On the band gap and mean nearest-neighbour distance of crystals of space group R-3

Calculations with PBEsol in GPAW gave the band gap and mean nearest-neighbour distance listed here for 16 crystals of space group R-3.

| crystal | band gap (eV) | mean nearest-neighbour distance (Å) |
|---|---|---|
| NaAsF6 | 5.30 | 1.83 |
| CaPbC2O6 | 4.01 | 1.52 |
| ZnSiO3 | 3.85 | 1.82 |
| TiSn3O8 | 2.02 | 2.02 |
| TaAg2SbO6 | 1.67 | 2.06 |
| InAgGe2O6 | 1.04 | 2.01 |
| MnBO3 | 0.27 | 1.51 |
| Al10CoW | 0.00 | 2.67 |
| MgOsO3 | 0.00 | 1.98 |
| Ta3Se8 | 0.00 | 2.52 |
| La2MgBiO6 | 0.00 | 2.15 |
| Ir3Se8 | 0.00 | 2.47 |
| Al6Ru | 0.00 | 2.70 |
| Zr2Te3 | 0.00 | 2.87 |
| InMo6Se8 | 0.00 | 2.54 |
| Mo6SnS8 | 0.00 | 2.42 |

On the whole, the band gap fell as the mean nearest-neighbour distance rose, though not in every case. A counterexample was NaAsF6 compared with MnBO3. Its mean nearest-neighbour distance of 1.83 Å exceeded the 1.51 Å of MnBO3, but its band gap of 5.30 eV was larger than the 0.27 eV of MnBO3. The tendency also failed for TaAg2SbO6 and MgOsO3. Here TaAg2SbO6 was the crystal with the larger mean nearest-neighbour distance, 2.06 Å compared with 1.98 Å, and still its band gap was larger than that of MgOsO3: 1.67 eV against 0.00 eV. The smallest mean nearest-neighbour distance in the table belonged to MnBO3 (1.51 Å), the largest to Zr2Te3 (2.87 Å). With PBEsol, calculated band gaps tend to come out smaller than measured values. Calculations of this kind do not tell whether every crystal here can be made. Some of them exist only on paper.